**Computed band gaps for a set of crystals of space group P3m1 that contain sulfur**

The table below lists the band gaps of 11 crystals of space group P3m1 that contain sulfur, as calculated with PW91 in Quantum ESPRESSO. A prior relaxation with PBE provided the crystal structures on which these calculations are based. The mean atomic mass is taken from the chemical formula and does not depend on the calculations.

| crystal | mean atomic mass (u) | band gap (eV) |
|---|---|---|
| Hg3TeSeS | 140.1 | 0.00 |
| Zn3TeSeS | 72.5 | 0.31 |
| ZnCd5SeS5 | 72.2 | 0.66 |
| NaLiS2 | 23.5 | 1.12 |
| CdZnS2 | 60.5 | 1.27 |
| MgZnSeS | 50.2 | 1.62 |
| ZnPbS2 | 84.2 | 0.92 |
| Cd3TeSeS | 96.0 | 0.00 |
| ZnHgS2 | 82.5 | 0.30 |
| Mg3TeSeS | 51.9 | 1.42 |
| ZnSnSeS | 73.8 | 1.16 |

- For the 4 entries that contain tellurium, the band gap averages 0.43 eV, compared with 1.01 eV for all other entries.
- The two properties tend to move in opposite directions: where the band gap is larger, the mean atomic mass is usually lower.
- Not every pair fits the tendency. The band gap of CdZnS2 (1.27 eV) is larger than that of NaLiS2 (1.12 eV), but the mean atomic mass of CdZnS2, 60.5 u, is higher than the 23.5 u found for NaLiS2.

As is common for PW91, the calculated band gaps are typically smaller than measured band gaps.